### Phosphorus-doped crystals that contain oxygen, calculated distance to the site's neighbours and gap between filled and empty levels

The table lists the distance to the site's neighbours and gap between filled and empty levels of 19 phosphorus-doped crystals that contain oxygen, calculated with PBE in the unnamed code.

```
crystal      crystal structure                                                              defect  mean distance to neighbours (Å)  gap between filled and empty levels (eV)
TiSi2O6                     C2                                           P-doped, cell of 36 atoms                           2.3133                                     1.061
ScInSiGeO7                  P1                                           P-doped, cell of 33 atoms                           2.2455                                     0.875
HfSiO4                I4_1/amd                                           P-doped, cell of 36 atoms                           2.0692                                     0.696
ZrHf3O8                     P1                                           P-doped, cell of 24 atoms                           2.4722                                     0.572
Lu2TaNbO8                   P2                                           P-doped, cell of 24 atoms                           2.4852                                     0.547
ZrHfSi2O8                  I-4                                           P-doped, cell of 24 atoms                           2.1709                                     0.514
MgZnW2O8                    P2                                           P-doped, cell of 24 atoms                           1.7657                                     0.451
SrWO4                   I4_1/a                                           P-doped, cell of 24 atoms                           2.2716                                     0.418
BiFeO3                     R3c                                           P-doped, cell of 30 atoms                           2.2221                                     0.285
Y2O3                      C2/m                                           P-doped, cell of 30 atoms                           2.7321                                     0.263
ZnCr2O4               I4_1/amd                                           P-doped, cell of 28 atoms                           2.2441                                     0.062
Na2LiRh3O6                C2/m                                           P-doped, cell of 36 atoms                           2.3967                                     0.029
AgSbO3                   Fd-3m                                           P-doped, cell of 40 atoms                           1.7517                                     0.000
MgO                     I4/mmm  P-doped, +0.8% biaxial strain in the (001) plane, cell of 54 atoms                           2.3353                                     0.000
MnO2                    P4_2nm                                           P-doped, cell of 36 atoms                           1.6395                                     0.000
Ga2O3                     C2/m                                           P-doped, cell of 30 atoms                           2.1014                                     0.000
Mg2CdO3                  P-3m1                                           P-doped, cell of 24 atoms                           2.4547                                     0.000
MgZnCd2S2O2               Amm2                                           P-doped, cell of 32 atoms                           2.3339                                     0.000
Mg2ZnO3                  P-3m1                                           P-doped, cell of 54 atoms                           2.3550                                     0.000
```

The distance to the site's neighbours is largest for P-doped Y2O3 (2.7321 Å) and smallest for P-doped MnO2 (1.6395 Å). The gap between filled and empty levels does not follow the distance to the site's neighbours in any clear way. Similar distance to the site's neighbours, different gap between filled and empty levels: P-doped TiSi2O6 has 2.3133 Å and 1.061 eV, P-doped Mg2ZnO3 has 2.3550 Å and 0.000 eV.